**Tellurium-doped crystals: calculated distance to the site's neighbours and change in volume per atom**

For 8 tellurium-doped crystals, the distance to the site's neighbours and change in volume per atom were calculated with LDA in the unnamed code and are given in the table.

| crystal | crystal structure | defect | mean distance to neighbours (Å) | change in volume (%) |
|---|---|---|---|---|
| Na3ClO | Pm-3m | Te-doped, cell of 40 atoms | 3.129 | 1.95 |
| Hg2AsI | R3m | Te-doped, cell of 28 atoms | 2.831 | -1.01 |
| Ga2BiAs | R3m | Te-doped, cell of 52 atoms | 2.749 | 1.50 |
| Al3Ga3Sb5As | Cm | Te-doped, cell of 24 atoms | 2.719 | 0.94 |
| NbPbS2 | P6_3/mmc | Te-doped, cell of 32 atoms | 2.707 | 1.89 |
| W2Se3S | P3m1 | Te-doped, cell of 24 atoms | 2.687 | 1.80 |
| MoSe2 | P6_3/mmc | Te-doped, cell of 24 atoms | 2.675 | 1.78 |
| Ru2PS2Br | P2_1 | Te-doped, cell of 24 atoms | 2.515 | 1.05 |

Te-doped Na3ClO has the largest change in volume per atom in the set, 1.95 %, while Te-doped Hg2AsI has the smallest change in volume per atom, -1.01 %. The table shows no clear relation between the change in volume per atom and the distance to the site's neighbours. The mean change in volume per atom is 0.48 % for the 3 crystals that contain arsenic and 1.69 % for the others.